Below are 9 crystals of space group Cm that contain tin. The formation energy and volume per atom shown for them are PET-OMAD-S results from UPET 0.3.1.

| crystal | formation energy (eV/atom) | volume per atom (Å³) |
|---|---|---|
| Si3Ge3Sn2 | 0.06 | 24.20 |
| Ge2SnTe3 | −0.15 | 27.80 |
| Ge3Sn | 0.04 | 25.60 |
| SiSnC | 0.50 | 16.58 |
| Si2SnPbC2 | 0.40 | 18.09 |
| Si2Ge9Sn | 0.03 | 23.11 |
| Si5Ge5SnC | 0.11 | 20.08 |
| Si2Ge2SnC | 0.25 | 18.60 |
| GeSnSb4Te8 | −0.05 | 31.87 |

SiSnC has the highest formation energy here, 0.50 eV/atom. Ge2SnTe3 has the lowest, −0.15 eV/atom. Put the volume per atom next to the formation energy. Where the volume per atom is larger, the formation energy is mostly lower.

Not every pair follows this. For Si3Ge3Sn2, the volume per atom is 24.20 Å³, above the 23.11 Å³ of Si2Ge9Sn. But the formation energy of Si3Ge3Sn2 is 0.06 eV/atom, which is higher than the 0.03 eV/atom of Si2Ge9Sn. Take the 4 crystals that contain carbon as one group. Their formation energy averages 0.32 eV/atom. Everything else averages −0.01 eV/atom.